# Table of maximum zone-centre phonon frequency without LO shift and mean nearest-neighbour distance for crystals of four elements

The table below covers 13 crystals of four elements. For each one it gives the maximum zone-centre phonon frequency without LO shift and mean nearest-neighbour distance as I computed them with SevenNet-0 in SevenNet.

| crystal | structure | max. phonon at Γ, no LO shift (cm⁻¹) | mean nearest-neighbour distance (Å) |
|---|---|---|---|
| CdSnTeSe | Ima2 | 158.3 | 2.834 |
| Na3LuCdSe4 | P-43m | 209.8 | 2.766 |
| NaBiSeS | Pmn2_1 | 213.0 | 2.868 |
| MgCd3Se2S2 | Amm2 | 287.1 | 2.563 |
| Al3GaSb2As2 | P3m1 | 315.8 | 2.528 |
| CoPdPt2Si4 | Pm | 359.4 | 2.385 |
| ZrHfCo4Ni4 | Cmmm | 364.6 | 2.405 |
| Nb4Cr4CN3 | Amm2 | 597.3 | 2.054 |
| Sr2HfTaO6 | I4/m | 669.8 | 2.171 |
| KYZr2O6 | Amm2 | 748.3 | 2.166 |
| Sr2ZrTiO6 | Fm-3m | 816.1 | 2.164 |
| Mg2HfTiO6 | I4mm | 838.5 | 1.936 |
| Sr3MgHF7 | Amm2 | 1098.4 | 2.292 |

I see a tendency for a larger mean nearest-neighbour distance to come with a lower maximum zone-centre phonon frequency without LO shift, with a few entries that don't follow it. One case that doesn't fit is Sr3MgHF7 compared with Nb4Cr4CN3. The mean nearest-neighbour distance of Sr3MgHF7 is 2.292 Å and that of Nb4Cr4CN3 is 2.054 Å, but the maximum zone-centre phonon frequency without LO shift of Sr3MgHF7 (1098.4 cm⁻¹) is higher than the 597.3 cm⁻¹ of Nb4Cr4CN3. Of all the entries, Sr3MgHF7 comes out with the highest maximum zone-centre phonon frequency without LO shift (1098.4 cm⁻¹), while the lowest maximum zone-centre phonon frequency without LO shift belongs to CdSnTeSe (158.3 cm⁻¹).